Calculated shear modulus, longitudinal speed of sound and density for crystals that contain sodium

Below are shear modulus, longitudinal speed of sound and density for 8 crystals that contain sodium. All values come from CHGNet 0.3.0 calculations run in the chgnet package.

```
crystal,structure,shear modulus (GPa),longitudinal speed of sound (km/s),density (g/cm³)
K2NaInF6,Fm-3m,16,4.1,3.3
KNaH2,P4/mmm,7,4.2,1.4
NaLiMg2V2O8,Amm2,25,5.9,3.1
NaMgVO4,Cmcm,34,6.4,3.1
Na3As,P6_3/mmc,6,3.3,2.3
K2NaScF6,Fm-3m,16,4.6,2.7
NaH,rock salt,11,5.8,1.4
K2NaRhF6,Fm-3m,15,4.2,3.4
```

- For most crystals, the higher the longitudinal speed of sound, the higher the shear modulus.
- NaH and K2NaInF6 go against this. NaH has the higher longitudinal speed of sound (5.8 km/s against 4.1 km/s), yet its shear modulus, 11 GPa, is lower than that of K2NaInF6, 16 GPa.
- The longitudinal speed of sound hardly separates NaLiMg2V2O8 (5.9 km/s) from NaH (5.8 km/s), while the shear modulus does, with 25 GPa against 11 GPa.
- The mean longitudinal speed of sound is 4.3 km/s among the 4 crystals that contain potassium and 5.3 km/s among the others.
- At 6.4 km/s, the longitudinal speed of sound of NaMgVO4 is the highest in the table. At 3.3 km/s, that of Na3As is the lowest.